The table below lists the change in volume per atom, distance to the site's neighbours and substitution energy of 8 arsenic-doped crystals, calculated with PBEsol in VASP.

```
crystal,crystal structure,defect,change in volume (%),mean distance to neighbours (Å),substitution energy (eV)
Be5SO4,R3m,"As-doped, cell of 40 atoms",0.25,2.0813,2.6
Cd2SeS,R-3m,"As-doped, cell of 28 atoms",0.80,2.7500,1.8
NiSi3P4,I-42m,"As-doped, cell of 32 atoms",0.82,2.3611,1.5
HgZnTe2,P3m1,"As-doped, cell of 36 atoms",-1.94,2.4574,0.9
Si,C2/m,"As-doped, cell of 32 atoms",0.20,2.4143,0.5
SiSn,P3m1,"As-doped, cell of 36 atoms",-0.99,2.5403,0.4
InSb,zinc blende,"As-doped, cell of 32 atoms",-1.26,2.6742,-0.1
Ca2Au2Pb,P4/mbm,"As-doped, cell of 30 atoms",-1.39,3.3848,-0.2
```

The substitution energy and the change in volume per atom broadly move together: crystals with a higher substitution energy mostly show a larger change in volume per atom. For As-doped Be5SO4 and As-doped NiSi3P4 the pattern is reversed: As-doped Be5SO4 has the higher substitution energy (2.6 eV vs 1.5 eV) but the smaller change in volume per atom (0.25 % vs 0.82 %). The comparison of As-doped HgZnTe2 with As-doped SiSn also runs counter to the trend. With 0.9 eV, As-doped HgZnTe2 has the higher substitution energy (the value for As-doped SiSn is 0.4 eV), but its change in volume per atom of -1.94 % is smaller than the -0.99 % obtained for As-doped SiSn.